This table holds band gaps of 9 crystals that contain lead. None of it is measured. I calculated everything with PBEsol in GPAW 26.7.0. Before computing the values, I relaxed the structures with r2SCAN. The mean atomic mass is not computed. I derived it from the formula.

```
crystal            mean atomic mass (u)  band gap (eV)
SnPb (P4/mmm)                       163          0.000
Pb6Te3SeS2 (Cm)                     147          0.637
InPbBiTe4 (I-4m2)                   149          0.000
Ge2PbTe3 (Immm)                     123          0.500
Si2GePb5 (Cm)                       146          0.000
PbZrO3 (Amm2)                        69          2.557
HgPbO3 (R32)                         91          0.000
NbAlPb2O6 (Amm2)                     63          1.363
Hf2SnPb3O9 (Amm2)                    83          2.659
```

Crystals with a larger band gap mostly have a lower mean atomic mass. One exception: Pb6Te3SeS2 has a larger band gap than HgPbO3, 0.637 eV against 0.000 eV, but its mean atomic mass is higher, 147 u against 91 u. Averaged over the 4 crystals that contain oxygen, the band gap is 1.645 eV. For the others it is 0.227 eV.